## Results for crystals of space group Pm-3m: elastic constant C11, bulk modulus, elastic constant C44 and formation energy

For 14 crystals of space group Pm-3m, the elastic constant C11, bulk modulus, elastic constant C44 and formation energy were calculated with PET-MAD-S 1.6 using UPET, and the results are given below.

| crystal | C11 (GPa) | bulk modulus (GPa) | C44 (GPa) | formation energy (eV/atom) |
|---|---|---|---|---|
| La3ScN | 78 | 47.8 | 22.65 | -0.5710 |
| Ba3CdF8 | 108 | 66.8 | 16.89 | -3.7438 |
| La4SbAs3 | 141 | 57.1 | 29.21 | -1.7080 |
| Y3CuN | 161 | 84.7 | 47.69 | -0.7508 |
| Ca3NF3 | 184 | 82.2 | 48.71 | -3.1252 |
| Y4PSe3 | 185 | 74.3 | 15.74 | -2.0180 |
| Sc3AgN | 204 | 119.4 | 72.28 | -1.0747 |
| Lu4As3P | 211 | 89.4 | 58.60 | -1.7498 |
| Ti3AlGe | 254 | 93.2 | 4.17 | 0.2091 |
| Zr3TaC4 | 496 | 218.3 | 130.04 | -0.9693 |
| MgHf3N4 | 532 | 243.5 | 150.62 | -1.8285 |
| Hf3TaC4 | 539 | 235.8 | 139.90 | -1.0406 |
| Ti3TaC4 | 539 | 246.5 | 152.30 | -1.0206 |
| Ta3VC4 | 609 | 254.3 | 103.40 | -0.6815 |

Of all entries, Ti3TaC4 has the highest elastic constant C44, 152.30 GPa, and Ti3AlGe the lowest, 4.17 GPa. Most crystals with a higher bulk modulus also show a higher elastic constant C44, although the pattern is not strict.

Ti3AlGe has a higher bulk modulus than La4SbAs3 (93.2 GPa against 57.1 GPa), yet its elastic constant C44 is lower: 4.17 GPa against 29.21 GPa. A further exception is Y4PSe3, which has a higher bulk modulus than La3ScN (74.3 GPa against 47.8 GPa) but a lower elastic constant C44 (15.74 GPa against 22.65 GPa).